### Table of maximum shift of a host atom and defect formation energy for point defects in crystals that contain silver

For each of 11 point defects in crystals that contain silver, the table gives maximum shift of a host atom and defect formation energy. The values come from calculations with SevenNet-0, carried out in SevenNet.

```
crystal     crystal structure                                                       defect  max. shift of a host atom (Å)  defect formation energy (eV)
Sr2AgPtAs2              P-6m2                          Pt-on-Ag antisite, cell of 24 atoms                          0.066                          −0.7
Na3In2Ag                Fd-3m                                 Ag vacancy, cell of 23 atoms                          0.082                           0.5
AgGaS2                  I-42d                                 Ag vacancy, cell of 31 atoms                          0.133                           0.5
InAgS2                  I-42d                                 Ag vacancy, cell of 31 atoms                          0.145                           0.8
La2CuAgSb4              P-4m2            Ag-on-Sb antisite (site 2 of 3), cell of 32 atoms                          0.168                           0.5
Ag2Te                  P2_1/c                  Ag vacancy (10-fold site), cell of 23 atoms                          0.188                           0.0
Al2CuAgO4               P-6m2                             O interstitial, cell of 33 atoms                          0.188                           0.7
ScAgSn                  P-62m  Sc-on-Sn antisite (next to 6 Ag and 3 Sc), cell of 27 atoms                          0.220                           1.2
CuAgAs2S2              Pmn2_1                                 Ag vacancy, cell of 23 atoms                          0.260                           0.4
CsAgC2               P4_2/mmc                             O interstitial, cell of 33 atoms                          0.685                          −1.7
CaAgP                   P-62m                            Ca interstitial, cell of 28 atoms                          0.917                           2.3
```

A relation between maximum shift of a host atom and defect formation energy cannot be made out from these values. The defect formation energy is highest for the Ca interstitial in CaAgP (2.3 eV) and lowest for the O interstitial in CsAgC2 (−1.7 eV). Defect energies are for neutral defects, with atoms exchanged with the pure elements.